Crystals of space group Pm that contain oxygen: band gaps

Collected here are 9 crystals of space group Pm that contain oxygen together with their band gaps, as calculated in Quantum ESPRESSO with rev-vdW-DF2. Only the mean atomic mass is not a calculated result. It is obtained from the formula.

```
crystal      mean atomic mass (u)  band gap (eV)
Mo4Te3Se3SO                    88           0.00
CuSnO2                         54           0.00
Sn4Te2Se3O3                    85           0.00
Mg2CdSn5O8                     55           0.33
CdSnO2                         66           0.49
Ge4S3O                         50           0.91
Ge3SnO4                        50           1.01
MgSnO2                         44           1.65
MgGeO2                         32           2.04
```

If we separate the 3 crystals that contain magnesium from the rest, their mean band gap is 1.34 eV, compared with 0.40 eV for the rest. Crystals with a higher mean atomic mass tend to have a smaller band gap. Not every pair fits, however. Compared with CuSnO2, CdSnO2 has the higher mean atomic mass, 66 u against 54 u, and still its band gap of 0.49 eV is larger than the 0.00 eV of CuSnO2.